### Table of calculated minimum direct gap, electron affinity and ionisation energy for single layers

Calculations with SCAN, carried out in VASP, provided the minimum direct gap, electron affinity and ionisation energy of the 10 single layers given in the table. The crystal structures were relaxed beforehand with PBEsol.

<table>
<tr><th>crystal</th><th>minimum direct gap (eV)</th><th>electron affinity (eV)</th><th>ionisation energy (eV)</th></tr>
<tr><td>GeSnS4</td><td>1.44</td><td>5.543</td><td>6.8</td></tr>
<tr><td>Hf4PtSnS12</td><td>1.75</td><td>4.974</td><td>6.6</td></tr>
<tr><td>ZrPtS4</td><td>1.38</td><td>5.124</td><td>6.2</td></tr>
<tr><td>BiSbS3</td><td>1.09</td><td>5.174</td><td>6.0</td></tr>
<tr><td>BiSbSe3</td><td>1.01</td><td>4.947</td><td>5.7</td></tr>
<tr><td>BP</td><td>1.14</td><td>4.148</td><td>5.3</td></tr>
<tr><td>BiSbTe3</td><td>0.97</td><td>4.362</td><td>5.2</td></tr>
<tr><td>BAs</td><td>0.99</td><td>4.094</td><td>5.1</td></tr>
<tr><td>WMoTe4</td><td>1.28</td><td>3.591</td><td>4.9</td></tr>
<tr><td>SnTe</td><td>0.62</td><td>3.345</td><td>4.0</td></tr>
</table>

- In general, a larger minimum direct gap is accompanied by a higher ionisation energy.
- This trend is not followed by WMoTe4 and BiSbSe3. For WMoTe4, the minimum direct gap is 1.28 eV and the ionisation energy is 4.9 eV, while for BiSbSe3 they are 1.01 eV and 5.7 eV. Thus the minimum direct gap of WMoTe4 is larger, but its ionisation energy is lower.
- A mean minimum direct gap of 1.42 eV is obtained for the 4 crystals that contain sulfur, compared with 1.00 eV for the rest.